## Data on crystals of space group Pmmm that contain silver: formation energy, density and volume per atom

The following data cover 12 crystals of space group Pmmm that contain silver. Their formation energy, density and volume per atom were calculated with PBEsol, using VASP. Unlike the other values, the mean atomic mass is fixed by the formula and was not calculated.

| crystal | mean atomic mass (u) | formation energy (eV/atom) | density (g/cm³) | volume per atom (Å³) |
|---|---|---|---|---|
| Fe2CoAg | 70 | 0.254 | 9.21 | 12.55 |
| Al4CoNi2Ag | 49 | -0.472 | 6.45 | 12.62 |
| NiCu7Ag2Pt2 | 92 | -0.010 | 11.99 | 12.80 |
| NbCoAgRu | 90 | 0.094 | 10.64 | 14.08 |
| NiCuAgSn | 87 | -0.014 | 9.87 | 14.68 |
| Ag3Pt3Si2 | 121 | -0.110 | 13.26 | 15.10 |
| Ba2LaAg3O7 | 65 | -1.629 | 6.98 | 15.53 |
| Al5Ag | 40 | -0.013 | 4.13 | 16.28 |
| LiYAgP2 | 53 | -0.747 | 5.30 | 16.66 |
| In3Ag12Au | 115 | -0.056 | 10.91 | 17.47 |
| BaLaAg10 | 113 | -0.038 | 8.63 | 21.73 |
| Ag3Hg3P2 | 123 | 0.373 | 8.00 | 25.62 |

The highest density in the table belongs to Ag3Pt3Si2, at 13.26 g/cm³, and the lowest to Al5Ag, at 4.13 g/cm³. There is a general tendency for a higher mean atomic mass to be accompanied by a higher density.

The tendency does not hold for Ag3Hg3P2 and NiCu7Ag2Pt2. Here the crystal with the higher mean atomic mass, Ag3Hg3P2 (123 u against 92 u), has the lower density (8.00 g/cm³ against 11.99 g/cm³). With a volume per atom of 25.62 Å³ against 12.80 Å³ for NiCu7Ag2Pt2, Ag3Hg3P2 ends up the less dense of the pair despite its heavier atoms. Because density is mean atomic mass divided by volume per atom, the extra room accounts for this entirely. BaLaAg10 and NbCoAgRu likewise break the trend. The mean atomic mass of BaLaAg10 is higher, at 113 u compared with 90 u, whereas its density is lower: 8.63 g/cm³ against 10.64 g/cm³ for NbCoAgRu. The atoms of BaLaAg10 are heavier than those of NbCoAgRu, yet BaLaAg10 is less dense. The explanation is the volume per atom, 21.73 Å³ for BaLaAg10 against 14.08 Å³ for NbCoAgRu, since density is the mean atomic mass divided by that volume. With mean atomic masses of 121 u and 123 u, Ag3Pt3Si2 and Ag3Hg3P2 are hardly distinguishable by mean atomic mass, yet the density is 13.26 g/cm³ for the one and 8.00 g/cm³ for the other.